Calculated band gap and refractive index for crystals of three elements

The table below gives the band gap and refractive index of 13 crystals of three elements, calculated with PBEsol in VASP.

| crystal | band gap (eV) | long-wavelength refractive index |
|---|---|---|
| CaMg3F8 (Pm-3m) | 6.176 | 1.48 |
| ZrSiO4 (P-6m2) | 4.980 | 1.52 |
| Li2SO4 (Fddd) | 6.120 | 1.60 |
| Cs4IBr3 (Im-3m) | 4.100 | 1.80 |
| Ca3As2O8 (R-3m) | 3.896 | 1.88 |
| MgGeO3 (Cmcm) | 2.765 | 1.99 |
| Mg2SeS (Pmn2_1) | 2.724 | 2.11 |
| Tl3IBr2 (P-6m2) | 1.607 | 2.37 |
| CaAl2Se4 (I-4) | 2.884 | 2.46 |
| MgZn3Se4 (P-4m2) | 1.480 | 2.58 |
| Zn3BeTe4 (P3m1) | 1.552 | 2.90 |
| Ag3PS3 (R3c) | 0.983 | 2.99 |
| ScGaP2 (P3m1) | 0.935 | 3.21 |

Crystals with a larger band gap tend, on the whole, to have a lower refractive index. An exception is CaAl2Se4 compared with Mg2SeS: although the band gap of CaAl2Se4 is larger (2.884 eV against 2.724 eV), its refractive index is higher (2.46 against 2.11). Averaged over the 4 crystals that contain oxygen, the refractive index is 1.75. For the remaining crystals the average is 2.43. The refractive index ranges from 1.48 for CaMg3F8 up to 3.21 for ScGaP2.